For 6 films that contain hydrogen, the table gives ionisation energy, minimum direct gap and electron affinity as calculated with HSE03 in VASP. These calculations use structures previously relaxed with PBEsol.

```
crystal,crystal structure,film,ionisation energy (eV),minimum direct gap (eV),electron affinity (eV)
CuH(10-10),wurtzite,12.2 Å,4.980,1.8,3.8
Si3SnH(100),–,"13 Å, H-capped, H at the surface",4.942,1.3,3.6
AgHF2(11-20),R-3m,3.7 Å,7.554,4.2,3.4
BaAlSiH(11-20),P3m1,10.8 Å,3.893,1.1,3.1
AlH3(010),Pnnm,3.7 Å,6.787,4.2,2.7
LiH(110),rock salt,7.0 Å,4.662,3.7,1.0
```

A larger minimum direct gap tends to go with a higher ionisation energy. LiH(110) and CuH(10-10) run against this: LiH(110) has the larger minimum direct gap (3.7 eV against 1.8 eV), yet its ionisation energy is lower (4.662 eV against 4.980 eV).